Crystals of four elements: minimum direct gap and effective electron mass

The table below lists minimum direct gap and effective electron mass for 6 crystals of four elements, calculated with RPBE+D3 in VASP. Before these calculations, all structures were relaxed with PBEsol.

| crystal | structure | minimum direct gap (eV) | electron mass (mₑ) |
|---|---|---|---|
| Al2Ga4SbP5 | Pm | 0.67 | 0.144 |
| Cs6CuAuO2 | P-6m2 | 1.66 | 0.496 |
| MgZnSn2O6 | R3 | 2.23 | 0.250 |
| Na2Zn2SeC | P4mm | 0.76 | 0.128 |
| AlInCu2O4 | R-3m | 1.47 | 0.539 |
| Al2Ga4SbAs5 | Pm | 0.32 | 0.040 |

The largest effective electron mass in the table belongs to AlInCu2O4 (0.539 mₑ), the smallest to Al2Ga4SbAs5 (0.040 mₑ). Crystals with a larger minimum direct gap tend to have a larger effective electron mass as well, though not in every case. Compare MgZnSn2O6 and AlInCu2O4: minimum direct gap 2.23 eV and 1.47 eV, effective electron mass 0.250 mₑ and 0.539 mₑ. Here the crystal with the larger minimum direct gap has the smaller effective electron mass, against the trend. Taking the 3 crystals that contain oxygen separately, their mean effective electron mass comes to 0.428 mₑ, while the others average 0.104 mₑ.